Listed: density and volume per atom of 16 crystals of space group Pmmm, computed with PBE in CP2K. No calculation was needed for the mean atomic mass, which follows directly from the formula.

<table>
<tr><th>crystal</th><th>mean atomic mass (u)</th><th>density (g/cm³)</th><th>volume per atom (Å³)</th></tr>
<tr><td>TaCuAgPt</td><td>136.86</td><td>14.034</td><td>16.2</td></tr>
<tr><td>Ta5NbC6</td><td>89.14</td><td>13.287</td><td>11.1</td></tr>
<tr><td>TaCoRhRu</td><td>110.97</td><td>13.223</td><td>13.9</td></tr>
<tr><td>TiTaMo2</td><td>105.18</td><td>10.605</td><td>16.5</td></tr>
<tr><td>Zn4CoCu2Au</td><td>80.56</td><td>9.828</td><td>13.6</td></tr>
<tr><td>NiIr3Si8</td><td>71.67</td><td>7.913</td><td>15.0</td></tr>
<tr><td>Cd2Pb2Te3Se</td><td>137.62</td><td>7.369</td><td>31.0</td></tr>
<tr><td>Ti2TaVSi4</td><td>55.00</td><td>6.245</td><td>14.6</td></tr>
<tr><td>BaCaZrHfO6</td><td>54.31</td><td>6.242</td><td>14.4</td></tr>
<tr><td>CrW3O12</td><td>49.72</td><td>6.186</td><td>13.3</td></tr>
<tr><td>Al4NiCu2Ag</td><td>50.20</td><td>5.992</td><td>13.9</td></tr>
<tr><td>BaSrZrTiO6</td><td>46.00</td><td>5.508</td><td>13.9</td></tr>
<tr><td>AlCuGeAs2</td><td>62.60</td><td>5.062</td><td>20.5</td></tr>
<tr><td>ZnAlCuAs2</td><td>61.15</td><td>5.001</td><td>20.3</td></tr>
<tr><td>ScNbH2</td><td>34.97</td><td>4.955</td><td>11.7</td></tr>
<tr><td>Ti4Si3Ge</td><td>43.54</td><td>4.812</td><td>15.0</td></tr>
</table>

Of all entries, TaCuAgPt has the highest density (14.034 g/cm³) and Ti4Si3Ge the lowest (4.812 g/cm³). A higher mean atomic mass mostly goes with a higher density here. The trend is not followed by Cd2Pb2Te3Se and Ta5NbC6. The mean atomic mass of Cd2Pb2Te3Se is higher (137.62 u, against 89.14 u for Ta5NbC6), while the density of Cd2Pb2Te3Se, at 7.369 g/cm³, is lower than the 13.287 g/cm³ of Ta5NbC6. Volume per atom: 31.0 Å³ for Cd2Pb2Te3Se, 11.1 Å³ for Ta5NbC6. This accounts for the lower density of Cd2Pb2Te3Se, even though its atoms are heavier, because density is mean atomic mass divided by volume per atom. One more exception concerns ZnAlCuAs2 and CrW3O12. The mean atomic mass is higher for ZnAlCuAs2 (61.15 u) than for CrW3O12 (49.72 u), while the density of ZnAlCuAs2 (5.001 g/cm³) is lower than that of CrW3O12 (6.186 g/cm³). The density of ZnAlCuAs2 is below that of CrW3O12 in spite of heavier atoms. This follows from the larger volume per atom of ZnAlCuAs2, 20.3 Å³ against 13.3 Å³, since density equals mean atomic mass divided by volume per atom. The mean density is 11.479 g/cm³ for the 5 crystals that contain tantalum and 6.261 g/cm³ for all others. Calculated volumes at the PBE level usually exceed measured ones slightly. The densities are therefore slightly underestimated.